**Point defects in crystals that contain tantalum and their calculated substitution energy and distance to the site's neighbours**

For each of 13 point defects in crystals that contain tantalum, the workflow calculated the substitution energy and distance to the site's neighbours with rev-vdW-DF2, using VASP. The results are collected in the following table.

```
crystal    crystal structure                      defect  substitution energy (eV)  mean distance to neighbours (Å)
TaW3S8                  Pmm2  Bi-doped, cell of 24 atoms                      5.61                           2.6505
Ta2CuS4                 P3m1   C-doped, cell of 28 atoms                      3.96                           1.9195
TaMoSe4                P-6m2  In-doped, cell of 24 atoms                      3.92                           2.7174
TaWS4                  P-6m2  Al-doped, cell of 24 atoms                      2.58                           2.4411
TaWTeSe3                P3m1  Ga-doped, cell of 24 atoms                      2.30                           2.7575
TaWSeS3                 P3m1  Bi-doped, cell of 36 atoms                      2.29                           2.9558
TaMoSeS3                P3m1   P-doped, cell of 24 atoms                      2.15                           2.4417
TaWSe4                 P-3m1  As-doped, cell of 36 atoms                      1.66                           2.5840
TaWTe4                 P-6m2  Ga-doped, cell of 24 atoms                      1.66                           2.8188
TaMoS4                 P-6m2   I-doped, cell of 24 atoms                      1.18                           2.7597
TaWSe2S2                P3m1  Cl-doped, cell of 24 atoms                      0.83                           2.5067
TaReMo2S8               Pmm2  Cl-doped, cell of 24 atoms                     -0.27                           2.4956
TaWMo2Se8              P-6m2  Hf-doped, cell of 36 atoms                     -0.70                           2.6396
```

No clear connection between the substitution energy and the distance to the site's neighbours can be seen in these results. Although the substitution energy of C-doped Ta2CuS4 (3.96 eV) is close to that of In-doped TaMoSe4 (3.92 eV), their distance to the site's neighbours differs clearly, at 1.9195 Å against 2.7174 Å. Among all entries, Bi-doped TaW3S8 shows the highest substitution energy and Hf-doped TaWMo2Se8 the lowest substitution energy, with values of 5.61 eV and -0.70 eV respectively. The defect energies are for neutral defects, where atoms are exchanged with the pure elements.